## Calculated substitution energy, density of states near the Fermi level and distance to the site's neighbours for point defects in crystals that contain molybdenum

Calculations with r2SCAN in the unnamed code provide the substitution energy, density of states near the Fermi level and distance to the site's neighbours of 16 point defects in crystals that contain molybdenum, which are given in the table below.

```
crystal,crystal structure,defect,substitution energy (eV),DOS within 0.4 eV of the Fermi level (states/eV per atom),mean distance to neighbours (Å)
Mo3Ge,Pm-3n,"V-doped, cell of 32 atoms",-0.6,0.5,2.85
TiAl10Mo,R-3,"Sn-doped, cell of 48 atoms",0.9,0.4,2.88
W3MoSi8,Cmmm,"As-doped, cell of 36 atoms",1.3,0.1,2.65
TaMoC2,P-6m2,"N-doped, cell of 48 atoms",-2.0,0.5,2.23
WMoSi2Ge2,Cmmm,"Al-doped, cell of 36 atoms",-0.7,0.2,2.67
TiMo7N8,P3m1,"P-doped, cell of 32 atoms",2.0,0.4,2.36
NbMoN2,P-6m2,"Ta-doped, cell of 32 atoms",0.0,0.4,2.20
MoP2,Cmc2_1,"Au-doped, cell of 36 atoms",4.1,0.2,2.61
W2MoN3,R32,"P-doped, cell of 24 atoms",0.9,0.5,2.35
Mo3Sn,Pm-3n,"Bi-doped, cell of 32 atoms",1.8,0.6,2.88
WMoN2,Pmc2_1,"Ti-doped, cell of 32 atoms",-2.5,0.4,2.18
Mo3B,Cmcm,"O-doped, cell of 24 atoms",-0.4,0.6,2.49
TaWMoP3,P3m1,"As-doped, cell of 24 atoms",1.0,0.4,2.55
RuMo,WC type,"Cr-doped, cell of 36 atoms",0.5,0.9,2.69
MoN,P6_3/mmc,"Rh-doped, cell of 32 atoms",2.1,0.4,2.31
Al5Mo,P6_322,"Sn-doped, cell of 36 atoms",1.3,0.2,2.84
```

A mean distance to the site's neighbours of 2.28 Å is found for the 5 crystals that contain nitrogen, compared with 2.67 Å for the rest. Knowing the distance to the site's neighbours of a crystal in this table does not allow a reliable estimate of its substitution energy. Defect energies are given for neutral defects, with atoms exchanged with the pure elements.